Using VASP 6.6.1 with PBEsol, we calculated the density and mean nearest-neighbour distance of 14 crystals of four elements. The results are tabulated here.

```
crystal,structure,density (g/cm³),mean nearest-neighbour distance (Å)
Ge2Bi2Te3S2,Cm,6.55,2.673
MgZrTiO5,Amm2,4.09,1.959
Al4Ni3Cu3Ag2,P3m1,7.39,2.449
InAg7AuPb,Pm,11.36,2.854
MgZn4Cd3O8,R-3m,7.11,2.179
In4Sb2PN,R3m,5.76,2.506
BaSrGa2As2,Pm,5.36,2.799
Ga2In2SbP3,Cmm2,4.91,2.466
Ta3Nb3P2N4,P1,10.49,2.261
Sr2AgAuO4,C2/m,7.34,2.158
InCuC2O6,R-3,4.80,1.476
Ba2NbVO6,P4/mmm,6.59,2.154
RbKBrF,Pmmm,3.49,3.117
ScGaInN3,P3m1,6.79,2.206
```

In this set, mean nearest-neighbour distance and density appear unrelated. On average, density is 8.70 g/cm³ for the 3 crystals that contain silver and 5.99 g/cm³ for the rest.